We ran PBE+D3(BJ) calculations in VASP 6.6.1 for 19 niobium-doped crystals. The table shows the resulting change in volume per atom and substitution energy.

| crystal | crystal structure | defect | change in volume (%) | substitution energy (eV) |
|---|---|---|---|---|
| MoSnSe2S2 | P3m1 | Nb-doped, cell of 24 atoms | -0.808 | -2.38 |
| TiSnSe2S2 | P2/m | Nb-doped, cell of 24 atoms | -2.089 | -1.86 |
| ZrSnSe4 | P2/m | Nb-doped, cell of 24 atoms | -1.825 | -1.47 |
| W4Te3Se5 | P3m1 | Nb-doped, cell of 36 atoms | 0.232 | -0.97 |
| W3SeS5 | Cm | Nb-doped, cell of 27 atoms | -0.131 | -0.85 |
| WSe2 | P6_3/mmc | Nb-doped, cell of 24 atoms | 0.253 | -0.84 |
| WMoTeSe3 | P3m1 | Nb-doped, cell of 24 atoms | 0.513 | -0.82 |
| W2Mo2Se7S | P3m1 | Nb-doped, cell of 36 atoms | 0.250 | -0.80 |
| WS2 | P6_3/mmc | Nb-doped, cell of 24 atoms | 0.337 | -0.68 |
| WMoSe3S | P3m1 | Nb-doped, cell of 24 atoms | 0.500 | -0.67 |
| Ta2Se | P4/nmm | Nb-doped, cell of 24 atoms | -0.166 | -0.25 |
| TaWSe2S2 | P3m1 | Nb-doped, cell of 36 atoms | -0.110 | -0.09 |
| VWTe2S2 | P-6m2 | Nb-doped, cell of 24 atoms | 1.165 | -0.03 |
| TaMoSe2S2 | P-6m2 | Nb-doped, cell of 24 atoms | -0.129 | -0.02 |
| TiSe2 | CdI2 type | Nb-doped, −3.6% biaxial strain in the (0001) plane, cell of 27 atoms | 0.496 | 0.89 |
| Hf4Te3Se3S2 | P3m1 | Nb-doped, cell of 36 atoms | -1.325 | 1.63 |
| ZrHfSe4 | P-3m1 | Nb-doped, cell of 24 atoms | -2.199 | 1.93 |
| HfSe2 | CdI2 type | Nb-doped, cell of 27 atoms | -2.151 | 1.97 |
| ZrHf3SeS7 | Cm | Nb-doped, cell of 24 atoms | -1.954 | 2.16 |

We see no clear pattern between substitution energy and change in volume per atom in this set. Among the entries, 4 contain hafnium. Their change in volume per atom averages -1.907 %, while the other crystals average -0.101 %.

All defects here carry no charge. The energies assume atoms are exchanged with the pure elements.